Films that contain magnesium and their electron affinity, ionisation energy and band gap

The table below lists the electron affinity, ionisation energy and band gap of 6 films that contain magnesium. All values were calculated with AM05 in SIESTA. Structural relaxation had been carried out separately, with PBE, prior to these calculations.

```
crystal,crystal structure,film,electron affinity (eV),ionisation energy (eV),band gap (eV)
CsMgCl3(11-20),P6_3/mmc,11.2 Å,1.5,6.6,5.03
MgO(100),P4_2/mnm,13.9 Å,2.3,5.2,2.91
Mg4CdSe5(11-20),R3m,6.4 Å,3.3,5.7,2.42
MgZnO2(100),C2/m,6.4 Å,2.7,5.0,2.28
MgCdSe2(11-20),P3m1,8.6 Å,3.9,6.1,2.22
Mg5TeSe3S(100),Imm2,8.6 Å,3.1,5.3,2.19
```

Crystals with a larger electron affinity generally had a smaller band gap. This did not hold for Mg4CdSe5(11-20) and MgZnO2(100). The electron affinity of Mg4CdSe5(11-20), 3.3 eV, exceeded that of MgZnO2(100), 2.7 eV, but the band gap of Mg4CdSe5(11-20) was larger, at 2.42 eV against 2.28 eV. Among these crystals, CsMgCl3(11-20) had the smallest electron affinity (1.5 eV) and MgCdSe2(11-20) the largest (3.9 eV).